### Densities of states near the Fermi level for crystals that contain tellurium

For 14 crystals that contain tellurium, VASP calculations at the r2SCAN+rVV10 level give the densities of states near the Fermi level shown below. All crystal structures had first been relaxed with rev-vdW-DF2. Unlike the other columns, mean atomic mass is taken from the formula rather than calculated.

```
crystal     structure  mean atomic mass (u)  DOS within 0.2 eV of the Fermi level (states/eV per atom)
Pt3Te4           R-3m                156.52                                                      0.314
Mo2GePbTe6         R3                123.73                                                      0.419
InGe2BiTe5        R3m                123.01                                                      0.229
WPbTe2S2         P3m1                118.39                                                      0.541
GaGe2BiTe5        R3m                118.00                                                      0.293
VPtTe2Se2       P-6m2                109.86                                                      0.606
CuPbTeS           R3m                107.60                                                      0.576
TiWTe2Se2        P3m1                107.47                                                      0.265
NbGe2AsTe5       P3m1                105.68                                                      0.489
Ga2GeTe4         R-3m                103.21                                                      0.350
NbMoTe2Se2      P-6m2                100.33                                                      0.576
TiMoTe2Se2      P-6m2                 92.83                                                      0.333
TiPbTeO2         Pmm2                 82.93                                                      0.089
Sc2GeTe2S2        R3m                 68.84                                                      0.827
```

In this table, mean atomic mass and density of states near the Fermi level show no clear relation. The mean atomic mass of CuPbTeS (107.60 u) is close to that of TiWTe2Se2 (107.47 u). Their densities of states near the Fermi level, 0.576 states/eV per atom and 0.265 states/eV per atom, are not. Whether each of these crystals can be made is not shown by such calculations, and some are known only on paper.